## Computed isotopically pure lattice thermal conductivity at 300 K and volume per atom of crystals of space group R3m

The table lists the isotopically pure lattice thermal conductivity at 300 K and volume per atom of 14 crystals of space group R3m, which we calculate with PET-OMAD-S in UPET 0.3.1.

```
crystal      lattice thermal conductivity at 300 K, single isotopes (W/(m K))  volume per atom (Å³)
AlIn4Sb5                                                                  9.0                33.454
Cd5Te2Se3                                                                 3.5                30.507
Cd2TeS                                                                    4.4                29.241
Ge11Pb3                                                                   3.6                26.482
AlGa2In2As5                                                              12.9                24.966
Zn5Te2Se3                                                                10.2                24.606
Al3In2As2P3                                                              17.2                23.346
Ga3In2As2P3                                                              15.6                23.255
Ga3In2P5                                                                 27.8                22.206
GeSe                                                                      4.4                22.011
AlGaAsP                                                                  39.9                21.505
GaAlP2                                                                   45.5                20.292
YSc3InN5                                                                  9.3                12.032
InGaZnO4                                                                 17.8                11.698
```

The isotopically pure lattice thermal conductivity at 300 K reaches its maximum for GaAlP2 (45.5 W/(m K)) and its minimum for Cd5Te2Se3 (3.5 W/(m K)). Where the isotopically pure lattice thermal conductivity at 300 K is higher, the volume per atom is usually smaller.

One exception involves AlGa2In2As5 and GeSe. The isotopically pure lattice thermal conductivity at 300 K of AlGa2In2As5 is higher (12.9 W/(m K) against 4.4 W/(m K)), but its volume per atom is larger (24.966 Å³ against 22.011 Å³). The mean isotopically pure lattice thermal conductivity at 300 K reaches 29.2 W/(m K) among the 5 crystals that contain phosphorus and 8.3 W/(m K) among the rest.